Density and volume per atom of crystals of space group F-43m that contain selenium

Calculated with PBE in VASP: density and volume per atom of 9 crystals of space group F-43m that contain selenium.

| crystal | density (g/cm³) | volume per atom (Å³) |
|---|---|---|
| Mg2SeS | 2.66 | 24.915 |
| BaSrCrBiSe6 | 5.46 | 29.201 |
| Ta4InTe4Se4 | 7.92 | 26.846 |
| Ta4GaTe4Se4 | 8.05 | 25.716 |
| Ta4AlTe4Se4 | 7.83 | 25.736 |
| Al5AgSe8 | 4.62 | 22.448 |
| Cu2Se | 6.99 | 16.318 |
| RbSe4I | 3.01 | 48.510 |
| AlNi4CuSe8 | 5.91 | 19.193 |

Here the density varies without a clear connection to the volume per atom. Density is the mean atomic mass divided by the volume per atom. With mass in u and volume in Å³, multiplying by 1.6605 gives g/cm³.

No steady trend in volume per atom appears down the group: Ta4AlTe4Se4 25.736 Å³, Ta4GaTe4Se4 25.716 Å³, Ta4InTe4Se4 26.846 Å³. RbSe4I has the largest volume per atom in the table, 48.510 Å³. Cu2Se has the smallest, 16.318 Å³.